Calculated minimum direct gap and formation energy of crystals of four elements

The following table summarises calculated minimum direct gap and formation energy for 8 crystals of four elements, obtained with PBE in GPAW.

```
crystal,minimum direct gap (eV),formation energy (eV/atom)
KLi4Ag3S4 (P-43m),0.98,-0.73
MgZn2SnO4 (C2/m),1.26,-1.43
Ba2TiSnO6 (P4mm),2.84,-2.62
BaHfSO2 (P4mm),2.86,-2.78
Zn3Pb5SeS7 (P3m1),1.19,-0.50
ScTaSn2O6 (Pmm2),2.10,-2.29
LaY2ScO6 (R3),4.48,-3.48
CsRbLu2Se4 (C2/m),2.02,-1.67
```

At -0.50 eV/atom, the formation energy of Zn3Pb5SeS7 is highest among these crystals, and at -3.48 eV/atom, that of LaY2ScO6 is lowest. In these crystals, a higher formation energy generally goes along with a smaller minimum direct gap. The trend does not hold for every pair. For Zn3Pb5SeS7 the formation energy is -0.50 eV/atom, higher than the -0.73 eV/atom of KLi4Ag3S4, but the minimum direct gap of Zn3Pb5SeS7 is 1.19 eV, which is larger than the 0.98 eV found for KLi4Ag3S4.

Some of these crystals exist only on paper, and calculations of this kind do not reveal whether they can be made.